Calculations with LDA in VASP provide the surface energy and band gap of the 11 films that contain zinc gathered in the table below.

```
crystal	crystal structure	film	surface energy (J/m²)	band gap (eV)
MgZn3O4(11-20)	P3m1	6.4 Å	1.3	1.80
Zn2TeSe(11-20)	P3m1	4.1 Å	0.3	2.69
HgZnTe2(11-20)	R3m	8.8 Å	0.3	1.08
ZnCdHgS3(010)	Imm2	5.9 Å	0.5	1.32
MgZn2S3(010)	Cc	11.5 Å	0.7	2.60
ScZnAlO4(11-20)	R3m	6.4 Å	1.4	3.20
Mg2ZnCdO4(11-20)	P3m1	8.2 Å	1.2	1.61
Mg2ZnO3(100)	P2_1/m	5.1 Å	2.6	0.97
ZnHgF4(100)	Cmmm	14.0 Å	0.4	1.32
Zn5Se2S3(11-20)	R3m	3.8 Å	0.5	2.72
ZnCdSe2(11-20)	R3m	4.1 Å	0.4	2.04
```

No clear connection between the surface energy and the band gap can be made out in this table.